### Calculated elastic constant C13, Debye temperature and shear modulus of crystals of space group R-3m

Calculations with PET-MAD-S 1.6 in UPET give the elastic constant C13, Debye temperature and shear modulus of the 18 crystals of space group R-3m listed here.

\begin{tabular}{lrrr}
\hline
crystal & C13 (GPa) & elastic Debye temperature (K) & shear modulus (GPa) \\
\hline
HgGeTe2 & 34.97 & 153.99 & 15 \\
Ba4CdHgSn2 & 14.78 & 166.07 & 17 \\
Cd2AsI & 26.91 & 168.50 & 15 \\
AuPt & 146.00 & 176.85 & 35 \\
CsRbF2 & 21.82 & 192.01 & 12 \\
Zn2Cu3 & 70.94 & 235.90 & 23 \\
ZnGeTe2 & 31.66 & 247.39 & 31 \\
Cd2SeS & 51.58 & 269.03 & 33 \\
MgPbS2 & 41.88 & 305.12 & 37 \\
Mg5Te3Se2 & 29.66 & 318.65 & 36 \\
ZrMoSi2 & 117.93 & 393.38 & 54 \\
Li4BrN & 13.05 & 474.29 & 29 \\
YInN2 & 105.89 & 481.43 & 85 \\
YIn4N5 & 92.83 & 499.23 & 99 \\
V2GaC & 102.63 & 579.43 & 103 \\
NaLiCo2O4 & 64.87 & 685.65 & 92 \\
ZrV3C4 & 143.84 & 806.54 & 169 \\
MgGeN2 & 43.13 & 825.35 & 155 \\
\hline
\end{tabular}

The Debye temperature ranges from 153.99 K for HgGeTe2 to 825.35 K for MgGeN2. On the whole, the Debye temperature and the shear modulus rise together: where the Debye temperature is higher, the shear modulus is mostly higher too. The trend does not hold everywhere. Compared with Ba4CdHgSn2, CsRbF2 has a higher Debye temperature (192.01 K against 166.07 K), but its shear modulus is lower (12 GPa against 17 GPa). On average, the Debye temperature is 570.08 K for the 4 crystals that contain nitrogen and 335.61 K for the rest.